We report calculated maximum zone-centre phonon frequency without LO shift and formation energy for 17 crystals that contain selenium. Calculations used PET-OMat-S+D3(BJ) in UPET 0.3.1. The mean atomic mass is not a calculated quantity. It follows directly from the chemical formula.

```
crystal            mean atomic mass (u)  max. phonon at Γ, no LO shift (cm⁻¹)  formation energy (eV/atom)
Be3HgSeS3 (P3m1)                  50.35                                651.99                     -0.7194
MgAl2Se4 (R-3m)                   56.31                                461.78                     -0.9364
TiSn3SeS7 (P3m1)                  58.95                                365.46                     -0.7111
MgCd5SeS5 (Cm)                    68.80                                347.52                     -0.7903
ZrSnSe2S2 (Pm)                    72.00                                313.45                     -0.9249
ZrSn3Se5S3 (Pm)                   78.20                                313.02                     -0.6704
Sn5Se7S3 (Cm)                     82.84                                295.62                     -0.4228
ZnCd3SeS3 (R3m)                   72.22                                286.76                     -0.6791
SrMgSe2 (R-3m)                    67.47                                259.16                     -1.6583
In8TeSe6S (R3m)                   97.00                                256.30                     -0.4709
Ga2In4TeSe5 (Cm)                  93.43                                248.96                     -0.4489
Mn2Cd4Te3Se3 (Pm)                 98.27                                215.49                     -0.3636
Zn4Te3Se (P-43m)                  90.41                                191.54                     -0.4406
Zn2Hg3Te4Se (Cm)                 132.19                                185.71                     -0.2200
Cd6Te5Se (P31m)                  115.95                                177.65                     -0.3815
Sb6Te8Se (Cm)                    122.02                                162.51                     -0.1395
Te5Se (C2)                       119.50                                154.52                     -0.0088
```

Among the listed crystals, formation energy is highest for Te5Se (-0.0088 eV/atom) and lowest for SrMgSe2 (-1.6583 eV/atom). In most cases the mean atomic mass is higher where the formation energy is higher.

Be3HgSeS3 deviates from this trend: its formation energy (-0.7194 eV/atom) exceeds that of SrMgSe2 (-1.6583 eV/atom), yet its mean atomic mass (50.35 u) is lower than that of SrMgSe2 (67.47 u). For the subset of 3 crystals that contain magnesium, the mean formation energy is -1.1283 eV/atom. For the remaining crystals it is -0.4715 eV/atom.

It is not established by these calculations that all listed crystals can be synthesised, and some of them exist only as models.